The table below lists the change in volume per atom and distance to the site's neighbours of 15 point defects in crystals that contain zinc, calculated with PET-OMat-S in UPET.

<table>
<tr><th>crystal</th><th>crystal structure</th><th>defect</th><th>change in volume (%)</th><th>mean distance to neighbours (Å)</th></tr>
<tr><td>MgZn3Cd2O6</td><td>P3m1</td><td>In-doped, cell of 36 atoms</td><td>0.2</td><td>2.106</td></tr>
<tr><td>TiZnO3</td><td>R-3</td><td>Sb-doped, cell of 40 atoms</td><td>1.1</td><td>2.023</td></tr>
<tr><td>K4ZnP2</td><td>R-3m</td><td>Si-doped, cell of 28 atoms</td><td>1.5</td><td>2.313</td></tr>
<tr><td>Zn2InAgSe4</td><td>Cm</td><td>Mg-doped, cell of 32 atoms</td><td>-0.9</td><td>2.577</td></tr>
<tr><td>CaZn2Sb2</td><td>P-3m1</td><td>Cu-doped, cell of 30 atoms</td><td>-1.0</td><td>2.707</td></tr>
<tr><td>ZnO</td><td>wurtzite</td><td>12.5% Al</td><td>-0.1</td><td>1.821</td></tr>
<tr><td>Gd2Zn6Ge3</td><td>P-62m</td><td>16.7% Li</td><td>-1.0</td><td>2.635</td></tr>
<tr><td>MgZnSi2O6</td><td>R3</td><td>Li-doped, cell of 40 atoms</td><td>0.1</td><td>2.188</td></tr>
<tr><td>ZnSnAs2</td><td>I-42d</td><td>Ga-doped, cell of 32 atoms</td><td>0.7</td><td>2.525</td></tr>
<tr><td>Zn6Be2TeSeS6</td><td>Pm</td><td>Bi-doped, cell of 32 atoms</td><td>3.4</td><td>2.610</td></tr>
<tr><td>MgZn3S4</td><td>Pmm2</td><td>25% P, +3% biaxial strain in the (001) plane</td><td>2.5</td><td>2.499</td></tr>
<tr><td>ZnS</td><td>zinc blende</td><td>12.5% P</td><td>0.6</td><td>2.328</td></tr>
<tr><td>Zn3SeS2</td><td>P3m1</td><td>As-doped, cell of 24 atoms</td><td>0.1</td><td>2.399</td></tr>
<tr><td>Mg2ZnAuSn2</td><td>R3m</td><td>Pb-doped, cell of 24 atoms</td><td>3.8</td><td>2.908</td></tr>
<tr><td>Zn4CdSe5</td><td>R3m</td><td>P-doped, cell of 30 atoms</td><td>-0.7</td><td>2.436</td></tr>
</table>

At 2.908 Å, Pb-doped Mg2ZnAuSn2 has the largest distance to the site's neighbours in the table, and ZnO with 12.5% Al, at 1.821 Å, has the smallest. For the crystals listed, the change in volume per atom varies without any clear dependence on the distance to the site's neighbours. In terms of distance to the site's neighbours, Mg-doped Zn2InAgSe4 (2.577 Å) and Bi-doped Zn6Be2TeSeS6 (2.610 Å) are almost indistinguishable. Their change in volume per atom, however, is -0.9 % and 3.4 % respectively. For the 4 crystals that contain oxygen, the mean distance to the site's neighbours comes to 2.034 Å, whereas the other crystals average 2.540 Å.